### Results for crystals of space group Imm2 that contain arsenic: maximum zone-centre phonon frequency without LO shift, volume per atom, formation energy and minimum optical phonon frequency

We calculated maximum zone-centre phonon frequency without LO shift, volume per atom, formation energy and minimum optical phonon frequency for 10 crystals of space group Imm2 that contain arsenic with PET-OMAD-S+D3(BJ). UPET was used for all runs. The results are listed below.

```
crystal     max. phonon at Γ, no LO shift (cm⁻¹)  volume per atom (Å³)  formation energy (eV/atom)  min. optical phonon at Γ (cm⁻¹)
GaB2Sb2As                                    632                 18.66                      0.1739                               87
Ga5As2P3                                     383                 20.47                     -0.3300                               61
Al6GaAs6P                                    441                 21.87                     -0.3633                               51
Ga3SbAsP                                     338                 22.83                     -0.2017                               57
Al3SbAsP                                     408                 23.23                     -0.2645                               67
Al2In5As6N                                   401                 23.79                     -0.1119                               33
Al3In2As5                                    361                 24.11                     -0.2607                               44
GaIn2As3                                     257                 25.48                     -0.1646                               47
In3AsP2                                      339                 25.54                     -0.1426                               55
AlIn2SbAs2                                   337                 27.49                     -0.1070                               44
```

Of all crystals listed, AlIn2SbAs2 has the largest volume per atom (27.49 Å³) and GaB2Sb2As the smallest (18.66 Å³). In most cases, the crystal with the higher maximum zone-centre phonon frequency without LO shift has the smaller volume per atom. The tendency does not hold for Al3SbAsP and Ga5As2P3. Here Al3SbAsP has the higher maximum zone-centre phonon frequency without LO shift, 408 cm⁻¹ against 383 cm⁻¹, but a larger volume per atom, 23.23 Å³ against 20.47 Å³. Ga3SbAsP and AlIn2SbAs2 are close in maximum zone-centre phonon frequency without LO shift (338 cm⁻¹, 337 cm⁻¹) but not in volume per atom (22.83 Å³, 27.49 Å³). The mean volume per atom is 25.28 Å³ for crystals that contain indium, of which there are 5. For the rest it is 21.41 Å³.